Crystals with the cubic perovskite structure that contain oxygen: lattice parameter a and effective hole mass

The table below lists the lattice parameter a and effective hole mass of 13 crystals with the cubic perovskite structure that contain oxygen. All values were calculated with PBE in VASP 6.6.1.

| crystal | a (Å) | hole mass (mₑ) |
|---|---|---|
| LaLuO3 | 4.223 | 0.675 |
| LuYO3 | 4.180 | 0.621 |
| HfSnO3 | 4.135 | 0.405 |
| LaScO3 | 4.076 | 0.739 |
| TaAgO3 | 3.996 | 1.701 |
| AgNbO3 | 3.990 | 1.635 |
| PbTiO3 | 3.969 | 0.448 |
| LaCrO3 | 3.898 | 1.790 |
| CaTiO3 | 3.886 | 1.173 |
| SiPbO3 | 3.747 | 0.499 |
| YAlO3 | 3.713 | 0.752 |
| SnSiO3 | 3.711 | 0.398 |
| ScAlO3 | 3.645 | 0.646 |

Of all crystals in the table, LaCrO3 has the largest effective hole mass, 1.790 mₑ, while SnSiO3 has the smallest effective hole mass, 0.398 mₑ. In this table, lattice parameter a and effective hole mass are not related in any clear way.